This table gives calculated values of the maximum zone-centre phonon frequency without LO shift and static permittivity for 12 crystals of two elements. The calculations used r2SCAN and were carried out in the unnamed code.

| crystal | structure | max. phonon at Γ, no LO shift (cm⁻¹) | static relative permittivity |
|---|---|---|---|
| La2O3 | P-3m1 | 441.17 | 26.1 |
| AlN | WC type | 388.81 | 30.2 |
| BaS | rock salt | 146.48 | 13.1 |
| HfO2 | Pbca | 792.03 | 18.1 |
| GaN | rock salt | 251.91 | 52.2 |
| BAs | zinc blende | 696.87 | 9.4 |
| BaBr2 | Pnma | 132.22 | 10.4 |
| ZnS | P6_3mc | 342.00 | 8.5 |
| GeC | R3m | 787.29 | 10.5 |
| TeO2 | P2_12_12_1 | 811.89 | 15.2 |
| Sc2S3 | C2/m | 374.06 | 18.5 |
| LiH | rock salt | 606.48 | 13.6 |

No evident connection between the static permittivity and the maximum zone-centre phonon frequency without LO shift can be discerned in these data. A comparison of averages gives a mean maximum zone-centre phonon frequency without LO shift of 681.70 cm⁻¹ for the 3 crystals that contain oxygen, against 414.01 cm⁻¹ for all other entries.